Table of volumes per atom for crystals of space group R-3m

The table lists the volumes per atom of 8 crystals of space group R-3m, as calculated with LDA in ABINIT 10.8.3. Unlike the other columns, the mean atomic mass is derived directly from the formula rather than calculated.

| crystal | mean atomic mass (u) | volume per atom (Å³) |
|---|---|---|
| MnO2 | 29 | 10.10 |
| Nb2CN | 53 | 10.65 |
| Mo2N | 69 | 11.56 |
| MnIr | 124 | 12.23 |
| CuPt | 129 | 13.07 |
| CuAu | 130 | 14.07 |
| PtTe | 161 | 22.14 |
| PtIr | 194 | 14.30 |

The volume per atom ranges from 10.10 Å³ for MnO2 to 22.14 Å³ for PtTe. A general tendency is observed for the volume per atom and the mean atomic mass to rise together. One departure is seen for PtTe, whose volume per atom of 22.14 Å³ is larger than the 14.30 Å³ of PtIr, while its mean atomic mass of 161 u is lower than the 194 u of PtIr.